The table below lists the surface energy, work function and mean nearest-neighbour distance of 9 films with (11-20) faces, all calculated with PBE in VASP.

```
crystal,crystal structure,film,surface energy (J/m²),work function (eV),mean nearest-neighbour distance (Å)
PtTeS(11-20),P3m1,9.6 Å,0.76,5.021,2.45
AuSbTe2(11-20),R3m,8.3 Å,0.27,5.015,2.74
Pt(11-20),hcp,6.9 Å,1.69,4.990,2.61
AuPd(11-20),R-3m,7.2 Å,1.26,4.903,2.78
Ni(11-20),hcp,7.5 Å,2.18,4.433,2.39
TiBeB(11-20),P-6m2,8.2 Å,3.31,4.274,2.01
HfCdAu2Sn2(11-20),R3m,4.6 Å,0.85,4.244,2.77
TaAlSiC(11-20),R3m,6.1 Å,1.82,4.056,2.13
InAg(11-20),P3m1,8.2 Å,0.38,3.918,2.88
```

Among these crystals, the largest mean nearest-neighbour distance belongs to InAg(11-20) (2.88 Å) and the smallest mean nearest-neighbour distance to TiBeB(11-20) (2.01 Å). Where the mean nearest-neighbour distance is larger, the surface energy is mostly lower. An exception to the tendency is found in AuPd(11-20) and PtTeS(11-20), where the mean nearest-neighbour distance is larger for AuPd(11-20) (2.78 Å versus 2.45 Å) while the surface energy of AuPd(11-20) is higher (1.26 J/m² versus 0.76 J/m²).